Table of surface energy, density of states near the Fermi level and work function for films that contain tungsten

I computed the surface energy, density of states near the Fermi level and work function of 8 films that contain tungsten at the PBEsol level with VASP, and the table below summarizes the values.

```
crystal       crystal structure    film  surface energy (J/m²)  DOS within 0.2 eV of the Fermi level (states/eV per atom)  work function (eV)
W3Mo(010)                  Immm   4.5 Å                   3.31                                                       0.96               4.645
TiW3(100)                  C2/m  13.4 Å                   3.24                                                       0.87               4.792
TiW(001)                 P2_1/m  15.4 Å                   2.52                                                       1.34               3.464
WMo(001)                   Pmmm  15.6 Å                   3.33                                                       0.65               4.736
RhWS2O2(010)               Cmmm   4.0 Å                   1.45                                                       1.48               5.983
NiW2(101)                I4/mmm   8.9 Å                   3.26                                                       0.84               4.074
NiW3(111)            Cu3Au type   8.9 Å                   3.12                                                       1.11               5.106
TaW(010)                   Cmmm  11.4 Å                   3.00                                                       0.78               4.872
```

The density of states near the Fermi level and the surface energy mostly move in opposite directions in this table: a higher density of states near the Fermi level usually goes with a lower surface energy. The tendency does not hold for W3Mo(010) and TaW(010). The density of states near the Fermi level of W3Mo(010) is higher (0.96 states/eV per atom, against 0.78 states/eV per atom for TaW(010)). Its surface energy is higher (3.31 J/m², against 3.00 J/m²). WMo(001) has the highest surface energy in the table, at 3.33 J/m², while the lowest surface energy, 1.45 J/m², belongs to RhWS2O2(010).